# Volume per atom, lattice parameter b and lattice parameter c across crystals of space group Immm that contain selenium

The table below gives volume per atom, lattice parameter b and lattice parameter c for 9 crystals of space group Immm that contain selenium, all calculated with PBE using the unnamed plane-wave code.

```json
[
  {"crystal": "MgPb2TeSe2", "volume per atom (Å³)": 28.72, "b (Å)": 6.1455, "c (Å)": 13.0467},
  {"crystal": "ZnPb2TeSe2", "volume per atom (Å³)": 27.85, "b (Å)": 6.1064, "c (Å)": 12.9223},
  {"crystal": "Li2PdSe2", "volume per atom (Å³)": 21.59, "b (Å)": 4.9045, "c (Å)": 11.7189},
  {"crystal": "Cd3Se2S", "volume per atom (Å³)": 22.65, "b (Å)": 5.6648, "c (Å)": 12.0169},
  {"crystal": "HgPb2TeSe2", "volume per atom (Å³)": 29.83, "b (Å)": 6.1247, "c (Å)": 13.1464},
  {"crystal": "Ge3Se2S", "volume per atom (Å³)": 21.83, "b (Å)": 5.5965, "c (Å)": 11.8520},
  {"crystal": "Sn3Se2S", "volume per atom (Å³)": 26.85, "b (Å)": 5.9982, "c (Å)": 12.6971},
  {"crystal": "Zr2TiSe6", "volume per atom (Å³)": 22.90, "b (Å)": 6.6114, "c (Å)": 12.7769},
  {"crystal": "Pb3Se2S", "volume per atom (Å³)": 29.07, "b (Å)": 6.1560, "c (Å)": 13.0439}
]
```

Where the lattice parameter c is larger, the volume per atom is usually larger too. One exception is MgPb2TeSe2: its lattice parameter c is larger than that of Pb3Se2S (13.0467 Å against 13.0439 Å), yet its volume per atom is smaller (28.72 Å³ against 29.07 Å³). The 4 crystals that contain lead have a mean volume per atom of 28.87 Å³. The others average 23.16 Å³.

PBE usually gives volumes slightly larger than measured, and so densities slightly too low.